Band gap and ionisation energy in films that contain zinc

We use GPAW to calculate, with PBEsol, the band gap and ionisation energy of 13 films that contain zinc. The table collects the results.

| crystal | crystal structure | film | band gap (eV) | ionisation energy (eV) |
|---|---|---|---|---|
| Zn2SeO(110) | – | 8 Å, O at the surface | 0.51 | 5.47 |
| LuZnCuAs2(11-20) | P3m1 | 8.1 Å | 0.51 | 4.14 |
| MnZnSe2(11-20) | P3m1 | 4.0 Å | 0.90 | 5.19 |
| Zn5Te4Se(100) | I-4 | 18.9 Å | 1.15 | 5.28 |
| ZnSiS3(010) | Cc | 22.2 Å | 1.69 | 5.99 |
| HgZnTe2(11-20) | R3m | 4.4 Å | 1.71 | 5.23 |
| Mg5Zn5Se6O4(11-20) | – | 10 Å, O at the surface | 1.73 | 5.42 |
| ZnTe(10-10) | – | 7 Å, Te at the surface | 1.78 | 5.20 |
| Mg3ZnCd2Te6(010) | Cm | 6.8 Å | 1.88 | 5.42 |
| ZnSiN2(100) | Pna2_1 | 13.1 Å | 2.12 | 5.62 |
| ZnSe(11-20) | wurtzite | 7.9 Å | 2.17 | 5.86 |
| Ti3Zn2O8(0001) | R-3m | 9.4 Å | 2.51 | 6.82 |
| ZrZnO3(11-20) | R3c | 10.6 Å | 3.05 | 6.77 |

Where the band gap is larger, the ionisation energy tends to be higher too. ZnTe(10-10) and Zn2SeO(110) break the tendency. The band gap is larger for ZnTe(10-10) (1.78 eV, against 0.51 eV), while the ionisation energy is lower for ZnTe(10-10) (5.20 eV, against 5.47 eV). The ionisation energy ranges from 4.14 eV for LuZnCuAs2(11-20) to 6.82 eV for Ti3Zn2O8(0001). The mean ionisation energy comes to 6.12 eV for the 4 crystals that contain oxygen, against 5.33 eV for the rest.